# Computed minimum direct gap and effective electron mass for crystals that contain gallium

We calculated the minimum direct gap and effective electron mass of 16 crystals that contain gallium with PBEsol, running the calculations in FLEUR. The table gathers the results. Before these calculations, the crystal structures had been relaxed with a different method, PBE. The mean atomic mass was not calculated in the usual sense. You can get it from the formula alone.

\begin{tabular}{lrrrr}
\hline
crystal & structure & mean atomic mass (u) & minimum direct gap (eV) & electron mass (mₑ) \\
\hline
Be2GaN2Cl & P-6m2 & 25.2 & 1.1 & 0.657 \\
LiGaC & P6\_3/mmc & 29.6 & 1.5 & 0.268 \\
ScAlGaN3 & Imm2 & 30.6 & 2.0 & 0.492 \\
Sc2GaN3 & Immm & 33.6 & 1.7 & 0.378 \\
ScGaN2 & P3m1 & 35.7 & 2.1 & 0.204 \\
AlGaCu2O4 & P-3m1 & 36.0 & 1.9 & 0.521 \\
K2NaGaP2 & Ibam & 38.8 & 1.2 & 0.163 \\
Sc2Ga2InN5 & R-3m & 41.4 & 1.4 & 0.328 \\
GaN & wurtzite & 41.9 & 1.7 & 0.152 \\
YGa2N3 & Immm & 45.1 & 0.8 & 0.104 \\
YGa2N3 & P-3m1 & 45.1 & 1.3 & 0.282 \\
GaP & wurtzite & 50.3 & 1.2 & 0.173 \\
AlGaInP3 & Imm2 & 50.7 & 1.3 & 0.123 \\
Y2GaInN4 & P-42m & 52.3 & 0.4 & 0.208 \\
GaInN2 & R-3m & 53.1 & 0.4 & 0.305 \\
AlGaAg2Se4 & I-4 & 78.5 & 0.5 & 0.078 \\
\hline
\end{tabular}

If we take only the crystals that contain scandium, there are 4 of them, and their mean minimum direct gap is 1.8 eV. The remaining ones come to 1.1 eV. In this table, mean atomic mass and minimum direct gap tend to pull against each other, with a higher mean atomic mass in most cases pairing with a smaller minimum direct gap. GaN and Be2GaN2Cl run against this tendency. GaN has the higher mean atomic mass of the two (41.9 u and 25.2 u), while its minimum direct gap is larger (1.7 eV and 1.1 eV).